Calculations with GFN1-xTB in tblite yield the bulk modulus, longitudinal speed of sound and maximum zone-centre phonon frequency without LO shift of the 9 elemental crystals in the table.

\begin{tabular}{lrrr}
\hline
crystal & bulk modulus (GPa) & longitudinal speed of sound (km/s) & max. phonon at Γ, no LO shift (cm⁻¹) \\
\hline
Ir (hcp) & 208.21 & 3.81 & 107.94 \\
Ru (hcp) & 215.01 & 5.87 & 200.08 \\
Ge (P4\_32\_12) & 59.06 & 4.52 & 215.50 \\
Sn (P6\_3/mmc) & 57.80 & 3.82 & 220.57 \\
Ge (I4/mmm) & 65.25 & 4.62 & 230.88 \\
Ge (Cmcm) & 61.11 & 4.53 & 238.73 \\
Ti (hcp) & 152.50 & 7.24 & 306.58 \\
C (diamond) & 530.11 & 18.36 & 1319.56 \\
C (I4/mmm) & 493.14 & 17.70 & 1352.71 \\
\hline
\end{tabular}

No crystal in the table exceeds the bulk modulus of C (diamond) (530.11 GPa), and none falls below that of Sn (57.80 GPa). On the whole, the bulk modulus rises with the longitudinal speed of sound, though not in every case. An exception is Ge (Cmcm): its longitudinal speed of sound is higher than that of Ir (4.53 km/s against 3.81 km/s), yet its bulk modulus is lower (61.11 GPa against 208.21 GPa). A mean bulk modulus of 61.81 GPa holds for the 3 crystals that contain germanium, and one of 276.13 GPa for the others.